**Table of formation energy, density of states near the Fermi level and mean nearest-neighbour distance for crystals of space group P4/mmm that contain oxygen**

Below are the formation energy, density of states near the Fermi level and mean nearest-neighbour distance for 18 crystals of space group P4/mmm that contain oxygen. I obtained every value from WC calculations run in SIESTA.

| crystal | formation energy (eV/atom) | DOS within 0.2 eV of the Fermi level (states/eV per atom) | mean nearest-neighbour distance (Å) |
|---|---|---|---|
| InAgO | -0.2762 | 0.24 | 2.2942 |
| NaInO | -0.9745 | 0.21 | 2.2884 |
| LiInO | -1.1914 | 0.16 | 2.1638 |
| NbPb2SbO6 | -1.6884 | 0.21 | 2.2091 |
| CaCuO2 | -1.9989 | 0.18 | 2.0614 |
| La2HgGeO6 | -2.0046 | 0.22 | 2.1315 |
| TiMnPb2O6 | -2.0262 | 0.16 | 2.0776 |
| TiCrPb2O6 | -2.0913 | 0.30 | 2.0875 |
| Sr2NbPbO6 | -2.3837 | 0.08 | 2.2144 |
| Ba2NbBiO6 | -2.5018 | 0.11 | 2.2518 |
| La2TiBiO6 | -2.5109 | 0.51 | 2.1705 |
| Na2TiWO6 | -2.5777 | 0.07 | 2.0340 |
| Sr2TaFeO6 | -2.9003 | 0.26 | 2.0951 |
| La2TiRuO6 | -2.9344 | 0.29 | 2.0949 |
| KSrNb2O6 | -3.0128 | 0.17 | 2.1646 |
| KSrTi2O6 | -3.0300 | 0.44 | 2.1096 |
| Sr2HfNbO6 | -3.2739 | 0.23 | 2.1921 |
| Sr2TiTaO6 | -3.3845 | 0.20 | 2.1281 |

Knowing the formation energy of a crystal here tells me little about its density of states near the Fermi level. Although KSrNb2O6 (-3.0128 eV/atom) and KSrTi2O6 (-3.0300 eV/atom) are nearly equal in formation energy, they differ clearly in density of states near the Fermi level, with 0.17 states/eV per atom and 0.44 states/eV per atom respectively. La2TiBiO6 comes out with the highest density of states near the Fermi level in the table, 0.51 states/eV per atom, while the lowest density of states near the Fermi level, 0.07 states/eV per atom, belongs to Na2TiWO6. I split the table: the mean density of states near the Fermi level is 0.34 states/eV per atom for the 3 crystals that contain lanthanum and 0.20 states/eV per atom for the remaining ones.